The volume per atom and density of 9 crystals that contain cobalt were calculated with EAM in LAMMPS and are tabulated below. The column for mean atomic mass reflects the formula alone, not the calculations.

| crystal | structure | mean atomic mass (u) | volume per atom (Å³) | density (g/cm³) |
|---|---|---|---|---|
| CoCuPt2 | P2/m | 128.2 | 12.86 | 16.5 |
| Fe2Co3Pd3 | P4mm | 76.0 | 12.74 | 9.9 |
| Co3Ni2Pd2 | R3m | 72.4 | 12.37 | 9.7 |
| Co3Ni3Pt2 | Pm | 92.9 | 11.96 | 12.9 |
| Co2Ni4PdPt | P2/m | 81.8 | 11.87 | 11.4 |
| Co2Cu3 | R-3m | 61.7 | 11.56 | 8.9 |
| Fe3Co2Ni | Cmmm | 57.3 | 11.42 | 8.3 |
| FeCo | Pmm2 | 57.4 | 11.36 | 8.4 |
| Co6Ni5Cu | P3m1 | 59.2 | 11.13 | 8.8 |

CoCuPt2 has the highest density in the table, at 16.5 g/cm³, and Fe3Co2Ni the lowest, at 8.3 g/cm³. The order by mean atomic mass matches the order by density throughout. Averaged over the 3 crystals that contain platinum, the density is 13.6 g/cm³, compared with 9.0 g/cm³ for the rest.